# Computed densities of states near the Fermi level for crystals of space group C2/m

For 8 crystals of space group C2/m, I ran PBE calculations in VASP and collected the densities of states near the Fermi level in the table below. Before these calculations, the structures had been relaxed with PBEsol. The mean atomic mass column needs no calculation, since it is fixed by the formula.

```
crystal   DOS within 0.2 eV of the Fermi level (states/eV per atom)  mean atomic mass (u)
CuAu3Sn4                                                        0.3                 141.2
Ge3Sn                                                           0.1                  84.1
Ti2Mo5                                                          0.8                  82.2
Ni2Cu5                                                          0.5                  62.2
MoP2                                                            0.2                  52.6
Ti2SiGe                                                         0.5                  49.1
TiMo3C4                                                         0.4                  48.0
Ti4MoN5                                                         0.4                  35.7
```

There is no clear trend between the density of states near the Fermi level and the mean atomic mass here. The density of states near the Fermi level ranges from 0.1 states/eV per atom for Ge3Sn up to 0.8 states/eV per atom for Ti2Mo5. Split the table into the 4 crystals that contain titanium and the others: the mean density of states near the Fermi level is 0.5 states/eV per atom for the first group and 0.3 states/eV per atom for the second.